# Calculated maximum gap near the Fermi level and maximum atomic spin moment for point defects in crystals that contain fluorine

The table below gives the maximum gap near the Fermi level and maximum atomic spin moment of 7 point defects in crystals that contain fluorine, calculated with PBE0@PBE in GPAW 26.7.0. All geometries had been relaxed with r2SCAN prior to the calculations reported here.

| crystal | crystal structure | defect | max. gap near the Fermi level (eV) | max. spin moment of an atom (μB) |
|---|---|---|---|---|
| BaClF | P4/nmm | Cl vacancy, cell of 23 atoms | 5.196 | 0.015 |
| MgF2 | rutile | F vacancy, cell of 23 atoms | 6.155 | 0.038 |
| BeF2 | P3_121 | 5.56% O | 5.088 | 0.515 |
| PbClF | P4/nmm | S-doped, cell of 24 atoms | 2.255 | 0.429 |
| KIF4 | I4/mcm | Te-doped, cell of 24 atoms | 3.178 | 0.385 |
| Cs2SiF6 | Fm-3m | F vacancy, cell of 35 atoms | 5.987 | 0.220 |
| H4NF | P6_3mc | C-doped, cell of 36 atoms | 4.508 | 0.262 |

- As a rule, the maximum gap near the Fermi level is smaller where the maximum atomic spin moment is larger, though the trend is not strict.
- For BeF2 with 5.56% O and Te-doped KIF4, the relation is reversed. The maximum atomic spin moment of BeF2 with 5.56% O is larger (0.515 μB against 0.385 μB), but its maximum gap near the Fermi level is larger (5.088 eV against 3.178 eV).
- Among these crystals, the F vacancy in MgF2 has the largest maximum gap near the Fermi level (6.155 eV) and S-doped PbClF the smallest (2.255 eV).